For 6 crystals with the rock-salt structure that contain sulfur, we calculated the lattice parameter a, density of states near the Fermi level and density with rev-vdW-DF2, using VASP. The results are collected in the table. You do not need a calculation for the mean atomic mass: it is determined by the formula alone.

| crystal | mean atomic mass (u) | a (Å) | DOS within 0.2 eV of the Fermi level (states/eV per atom) | density (g/cm³) |
|---|---|---|---|---|
| LaS | 85 | 5.8495 | 0.58 | 5.67 |
| ZrS | 62 | 5.2092 | 0.69 | 5.79 |
| AsS | 53 | 5.3490 | 0.67 | 4.64 |
| CuS | 48 | 4.8663 | 0.53 | 5.51 |
| MnS | 43 | 5.0195 | 0.62 | 4.57 |
| HS | 17 | 4.2558 | 0.47 | 2.85 |

On the whole, the mean atomic mass rises with the lattice parameter a: where the lattice parameter a is larger, the mean atomic mass is mostly higher too. One exception is AsS, whose lattice parameter a of 5.3490 Å is larger than the 5.2092 Å of ZrS, whilst its mean atomic mass, 53 u, is lower than 62 u.